## Films that contain magnesium, calculated minimum direct gap, electron affinity and ionisation energy

The 6 films that contain magnesium in the table come with their minimum direct gap, electron affinity and ionisation energy. These are MS2 results from VASP. We did not relax the structures again here. They had already been relaxed with r2SCAN.

```
crystal,crystal structure,film,minimum direct gap (eV),electron affinity (eV),ionisation energy (eV)
MgPbSeS(11-20),P-6m2,9.9 Å,1.23,4.00,5.24
MgTe(10-10),P6_422,14.2 Å,2.07,3.93,5.91
MgSb2O6(100),P4_2/mnm,9.5 Å,2.17,6.27,8.43
MgZnTe2(11-20),R3m,8.8 Å,2.44,3.26,5.70
MgCdSeS(11-20),P3m1,6.2 Å,2.66,3.44,6.10
MgO(110),zinc blende,6.5 Å,3.36,2.51,5.63
```

Crystals with a larger electron affinity mostly have a smaller minimum direct gap. MgSb2O6(100) breaks the pattern when set beside MgPbSeS(11-20). Its electron affinity is larger (6.27 eV against 4.00 eV). Its minimum direct gap, however, is larger (2.17 eV against 1.23 eV). MgSb2O6(100) has the largest electron affinity here (6.27 eV). MgO(110) has the smallest (2.51 eV).